## Films with (11-20) faces: density of states near the Fermi level and work function

For 9 films with (11-20) faces, the density of states near the Fermi level and work function were calculated in VASP at the r2SCAN level and are listed in the table. All calculations start from structures relaxed with PBEsol.

<table>
<tr><th>crystal</th><th>crystal structure</th><th>film</th><th>DOS within 0.2 eV of the Fermi level (states/eV per atom)</th><th>work function (eV)</th></tr>
<tr><td>Li2Si(11-20)</td><td>R-3m</td><td>4.3 Å</td><td>0.26</td><td>3.0</td></tr>
<tr><td>CuAg(11-20)</td><td>P3m1</td><td>6.9 Å</td><td>0.27</td><td>4.2</td></tr>
<tr><td>W2MoN3(11-20)</td><td>P-6m2</td><td>5.7 Å</td><td>0.30</td><td>4.5</td></tr>
<tr><td>Lu2Hf3B10(11-20)</td><td>–</td><td>8 Å, Lu at the surface</td><td>0.31</td><td>3.3</td></tr>
<tr><td>Hf2AsP(11-20)</td><td>P6_3/mmc</td><td>5.5 Å</td><td>0.36</td><td>4.0</td></tr>
<tr><td>TiNb3CN3(11-20)</td><td>R3m</td><td>7.7 Å</td><td>0.38</td><td>3.5</td></tr>
<tr><td>CoNiO2(11-20)</td><td>R-3m</td><td>5.6 Å</td><td>0.61</td><td>4.6</td></tr>
<tr><td>SrAl2(11-20)</td><td>P6/mmm</td><td>13.9 Å</td><td>0.65</td><td>3.8</td></tr>
<tr><td>Sc4Ta6C5(11-20)</td><td>–</td><td>8 Å, Sc at the surface</td><td>0.76</td><td>2.9</td></tr>
</table>

The density of states near the Fermi level varies without a clear pattern when the crystals are ordered by work function.